Poisson's ratio, Debye temperature and Young's modulus of crystals that contain oxygen

11 crystals that contain oxygen listed. Their Poisson's ratio, Debye temperature and Young's modulus were calculated with rigid-ion Morse, run in LAMMPS.

| crystal | structure | Poisson's ratio | elastic Debye temperature (K) | Young's modulus (GPa) |
|---|---|---|---|---|
| BaSrO2 | P-3m1 | 0.29 | 291.96 | 79.77 |
| SrMgO2 | Pnma | 0.28 | 405.15 | 94.61 |
| Ba2SrSn3O9 | Cmmm | 0.25 | 502.17 | 229.66 |
| Ba2ZrTiO6 | Fm-3m | 0.28 | 527.13 | 228.14 |
| BaSrTiSnO6 | P4/nmm | 0.26 | 534.27 | 226.28 |
| BaSrTiSnO6 | F-43m | 0.26 | 537.40 | 228.57 |
| BaZrAl2O6 | P2_1/c | 0.29 | 544.39 | 183.82 |
| BaZrO3 | cubic perovskite | 0.26 | 552.20 | 262.30 |
| Sr2ZrTiO6 | P4/mbm | 0.25 | 607.00 | 243.85 |
| MgZnO2 | P4/mmm | 0.25 | 695.55 | 266.15 |
| MgNiO2 | P-3m1 | 0.25 | 721.86 | 270.18 |

Young's modulus runs from 79.77 GPa for BaSrO2 up to 270.18 GPa for MgNiO2. Most crystals here follow one pattern. The higher the Poisson's ratio, the lower the Young's modulus. A few break it. BaZrO3 is an exception with respect to Ba2SrSn3O9. Its Poisson's ratio is higher (0.26 against 0.25), but its Young's modulus is higher (262.30 GPa against 229.66 GPa).